## Table: band gaps of crystals that contain tellurium

Using VASP at the G0W0@PBE level, we calculated the band gaps of 15 crystals that contain tellurium. The values are listed below. Each crystal structure was first relaxed with rVV10, and the calculations were then performed on the relaxed structures. The mean atomic mass needs no calculation, since it follows from the formula alone.

| crystal | structure | mean atomic mass (u) | band gap (eV) |
|---|---|---|---|
| Mo2TeS3 | P3m1 | 69 | 0.65 |
| Mo2Te3Se | P3m1 | 109 | 0.93 |
| GaAsP2Te6 | R3 | 97 | 0.58 |
| Ge2TeSe | Pmc2_1 | 88 | 0.78 |
| MoTe2 | P6_3/mmc | 117 | 0.97 |
| Ge2TeS | P2_1/m | 76 | 0.43 |
| WTeSe | P-3m1 | 130 | 0.96 |
| Ga4TeSeS2 | P3m1 | 69 | 1.08 |
| Y2Ge2Te5 | P-3m1 | 107 | 1.30 |
| Ge2Sb2Te5 | P-3m1 | 114 | 0.50 |
| Ge2Sn2TeSe2S | Pm | 88 | 0.72 |
| GeTe | wurtzite | 100 | 0.63 |
| GeTe | rock salt | 100 | 0.55 |
| GeSnTeSe | Pm | 99 | 0.72 |
| Ge2TeS | Pmc2_1 | 76 | 1.19 |

Of the crystals in the table, Y2Ge2Te5 has the largest band gap (1.30 eV) and Ge2TeS (P2_1/m) the smallest band gap (0.43 eV). In this table there is no clear relation between the band gap and the mean atomic mass.